For 13 crystals that contain lead I calculated the density, formation energy and volume per atom with MACE-MPA-0, using MACE. The results are in the table below.

| crystal | structure | density (g/cm³) | formation energy (eV/atom) | volume per atom (Å³) |
|---|---|---|---|---|
| Fe4HgPb | P-6m2 | 11.209 | 0.53 | 15.6 |
| Pb4As2O | I4/mmm | 8.916 | −0.21 | 26.5 |
| Ca2ZrPbO6 | Fm-3m | 5.288 | −2.43 | 14.9 |
| SrHf2PbO6 | P4/mmm | 8.698 | −3.12 | 14.3 |
| Si9Pb | I-4m2 | 3.445 | 0.13 | 22.2 |
| GePb2Se3 | P3m1 | 7.285 | −0.43 | 27.5 |
| SrHfTiPbO6 | I-4 | 7.738 | −3.00 | 13.2 |
| SrAl2PbO6 | P4/mmm | 6.515 | −2.37 | 11.3 |
| HfTiPb2O6 | Pmm2 | 8.755 | −2.59 | 14.0 |
| Ca3Li3CdPb | R-3m | 3.412 | −0.14 | 28.0 |
| Sr2ZrPbO6 | I4/m | 6.391 | −2.63 | 14.8 |
| Ti4ZnPbC2 | P-6m2 | 6.853 | −0.59 | 14.8 |
| HfPbO3 | cubic perovskite | 10.018 | −2.71 | 14.4 |

- Of all entries, Fe4HgPb has the highest formation energy, at 0.53 eV/atom, and SrHf2PbO6 has the lowest, at −3.12 eV/atom.
- I see a general tendency for a larger volume per atom to go with a higher formation energy.
- HfPbO3 does not fit the trend. Compared with SrAl2PbO6, its volume per atom is larger (14.4 Å³ against 11.3 Å³), while its formation energy is lower (−2.71 eV/atom against −2.37 eV/atom).